# Table of calculated Poisson's ratio, Young's modulus and density: crystals of space group P4/mmm that contain lead

This table gives calculated values, not measured ones: the Poisson's ratio, Young's modulus and density of 10 crystals of space group P4/mmm that contain lead, obtained with PBEsol in VASP.

```
crystal    Poisson's ratio  Young's modulus (GPa)  density (g/cm³)
Mg4SiPb               0.23                  76.84             3.89
CaPbF4                0.33                  82.61             5.90
Pb2TeSe               0.26                  70.24             8.31
ScPb2SbO6             0.27                 216.78             8.45
TiNbPb2O6             0.32                 207.13             8.55
SrHf2PbO6             0.27                 249.67             9.00
BaHf2PbO6             0.27                 249.54             9.39
LaPd2Pb               0.40                  55.96            10.82
LaPdPb2               0.34                  70.67            10.92
AgPb                  0.45                  21.70            11.44
```

A higher Poisson's ratio tends to go with a higher density in this table. CaPbF4 departs from this tendency: its Poisson's ratio is higher than that of SrHf2PbO6 (0.33 against 0.27), yet its density is lower (5.90 g/cm³ against 9.00 g/cm³).